We use VASP to calculate, with rSCAN, the band gap, effective hole mass and effective electron mass of 10 crystals that contain aluminium. The table collects the results. The structures come from an earlier relaxation with PBEsol.

```
crystal             band gap (eV)  hole mass (mₑ)  electron mass (mₑ)
AlGa7Sb8 (P-4m2)              0.6            0.08                0.04
Al3Ga3InAs7 (Cm)              1.3            0.19                0.08
AlB3As4 (P-43m)               1.0            0.22                0.23
AlGa3In2As3P3 (Cm)            1.2            0.22                0.11
Al8Sb4As3P (R3m)              0.8            0.23                0.15
Al8Sb4AsP3 (R3m)              0.7            0.24                0.27
Al2BAsP2 (P3m1)               1.3            0.29                0.35
Al2GaIn3N6 (P31m)             1.2            0.43                0.15
AlC2N (P222_1)                0.9            0.51                0.60
Cr2AlSbSe6 (R3)               0.8            0.96                0.52
```

Here the effective electron mass gives no clear guide to the band gap. The 4 crystals that contain antimony have a mean band gap of 0.7 eV, while the others average 1.1 eV.